Overview of band gap, mean nearest-neighbour distance and ionisation energy in films that contain phosphorus

For 13 films that contain phosphorus, the table gives the band gap, mean nearest-neighbour distance and ionisation energy calculated with r2SCAN in the unnamed plane-wave code.

```
crystal	crystal structure	film	band gap (eV)	mean nearest-neighbour distance (Å)	ionisation energy (eV)
GaInP2(110)	Pmn2_1	10.7 Å	1.59	2.4027	4.81
BaNaP(10-10)	P-62m	13.6 Å	0.88	3.0432	2.38
Al3GaP2N2(11-20)	P3m1	5.2 Å	1.67	2.0237	5.61
MgZnBeP2(11-20)	–	8 Å, Be at the surface	1.68	2.2742	5.13
AlGaPN(11-20)	R3m	10.3 Å	0.43	1.9406	4.64
Al2PN(11-20)	P3m1	7.0 Å	1.97	1.9560	5.48
Cs4CdAsP(11-20)	R3m	9.3 Å	0.63	3.0658	2.47
InHgPSe(11-20)	R3m	10.5 Å	1.08	2.5250	5.55
In3AsP2(11-20)	P3m1	8.3 Å	1.46	2.5469	5.35
AlGa3InP5(11-20)	R3m	3.9 Å	2.28	2.3061	5.92
AlGa3PN3(010)	Cm	6.7 Å	2.03	1.9170	5.55
YPO4(110)	I4_1/amd	7.3 Å	5.31	1.6669	7.62
InBPN(11-20)	P3m1	8.4 Å	0.73	1.7615	4.94
```

Where the band gap is larger, the ionisation energy tends to be higher too. One exception is MgZnBeP2(11-20): its band gap is larger than that of InHgPSe(11-20) (1.68 eV against 1.08 eV), yet its ionisation energy is lower (5.13 eV against 5.55 eV).